The table lists the transverse speed of sound and Young's modulus of 13 crystals that contain silicon, calculated with PET-OMAD-S+D3(BJ) in UPET 0.3.1. The formula alone determines the mean atomic mass given in the table.

```
crystal,mean atomic mass (u),transverse speed of sound (km/s),Young's modulus (GPa)
Si7GeC8 (Pm),23,6.893,411.43
TiSiGeN4 (Pm),29,3.501,130.73
AlAgSi2N4 (I-4),31,4.357,247.21
Zr3Si3N8 (C2),34,3.747,180.26
MgZnSi2S6 (P1),34,2.493,45.02
ZnSiAsP (P-4),50,3.332,120.03
Hf3Si3N8 (P-6),52,2.560,117.36
SiGe3Se4S4 (P1),58,2.052,43.50
WMo2Si6 (C222),60,4.356,364.52
Zn2Cu4SiGeSe8 (Amm2),70,2.185,72.95
W2MoSi6 (C222),70,4.061,367.69
ZrHf3Si4Se4 (I4mm),88,3.163,210.23
Ti2Pt2SiGe (P-4m2),98,2.611,179.84
```

The tendency is clear but not strict: a higher transverse speed of sound usually means a higher Young's modulus. An exception: TiSiGeN4, with transverse speed of sound 3.501 km/s, has a Young's modulus of 130.73 GPa, while ZrHf3Si4Se4, with transverse speed of sound 3.163 km/s, has 210.23 GPa. So TiSiGeN4 has the higher transverse speed of sound, but its Young's modulus is lower. Of all entries, Si7GeC8 has the highest transverse speed of sound, at 6.893 km/s, and SiGe3Se4S4 the lowest, at 2.052 km/s.